# Electron affinity and band gap across a set of films that contain aluminium

The table below lists the electron affinity and band gap of 7 films that contain aluminium, which I calculated with LAK in VASP. The crystal structures had been relaxed with HSE06 before these calculations.

```
crystal	crystal structure	film	electron affinity (eV)	band gap (eV)
SrAlGaS4(100)	P4/nbm	11.0 Å	3.2	3.583
AlBN2(11-20)	R3m	4.3 Å	3.3	1.700
ZnAlAsSe(11-20)	R3m	8.0 Å	3.5	2.458
ZnAlSbTe(11-20)	R3m	8.7 Å	3.6	1.657
AlCdAsSe(11-20)	R3m	8.2 Å	3.6	2.240
Al2BAs3(010)	Imm2	11.4 Å	3.9	1.008
Al4GaAsP4(010)	Cm	5.8 Å	4.9	0.892
```

There was a general tendency for a larger band gap to go with a smaller electron affinity. One exception was ZnAlAsSe(11-20): its band gap was larger than that of AlBN2(11-20) (2.458 eV against 1.700 eV), yet its electron affinity was larger (3.5 eV against 3.3 eV). The electron affinity ranged from 3.2 eV for SrAlGaS4(100) up to 4.9 eV for Al4GaAsP4(010).